# The net spin moment per atom, work function and density of states near the Fermi level of selected films with (010) faces, as calculated

Each row of the table corresponds to one of 9 films with (010) faces and gives its net spin moment per atom, work function and density of states near the Fermi level. The values were calculated with AM05 using SIESTA 5.4.2. Structural relaxation was done in a separate, earlier step with PBEsol, and the values here were computed on the resulting structures.

```
crystal         crystal structure                     film  net moment per atom (μB)  work function (eV)  DOS within 0.2 eV of the Fermi level (states/eV per atom)
HfTaCrN3(010)                Imm2                    8.7 Å                      0.28                2.77                                                        0.3
Zr2VCN2(010)                 Imm2                    6.7 Å                      0.05                2.77                                                        0.3
TiVO4(010)                   Cmmm                    9.8 Å                      0.17                5.05                                                        0.4
CoNi2Si3(010)                   –  10 Å, Co at the surface                      0.01                4.71                                                        0.4
Mn2AsP(010)                Pmc2_1                   11.8 Å                      0.89                3.37                                                        0.6
Fe2Co(010)                   Fmmm                    7.9 Å                      2.32                4.63                                                        0.9
FeCo(010)                  P2_1/m                    5.9 Å                      2.25                4.70                                                        1.0
Fe3CoNiPd(010)               Amm2                    7.3 Å                      1.83                4.27                                                        1.0
Fe5Ni(010)                   Cmmm                    7.8 Å                      2.18                4.58                                                        1.1
```

In general, the net spin moment per atom follows the density of states near the Fermi level: where the density of states near the Fermi level is higher, the net spin moment per atom is usually larger too. Set against HfTaCrN3(010), CoNi2Si3(010) breaks the pattern: with 0.4 states/eV per atom its density of states near the Fermi level is higher than the 0.3 states/eV per atom of HfTaCrN3(010), but with 0.01 μB its net spin moment per atom is smaller than the 0.28 μB of HfTaCrN3(010). The mean net spin moment per atom is 2.15 μB among the 4 crystals that contain iron and 0.28 μB among the rest. Of all entries, Fe2Co(010) has the largest net spin moment per atom, at 2.32 μB, while CoNi2Si3(010) has the smallest net spin moment per atom, at 0.01 μB.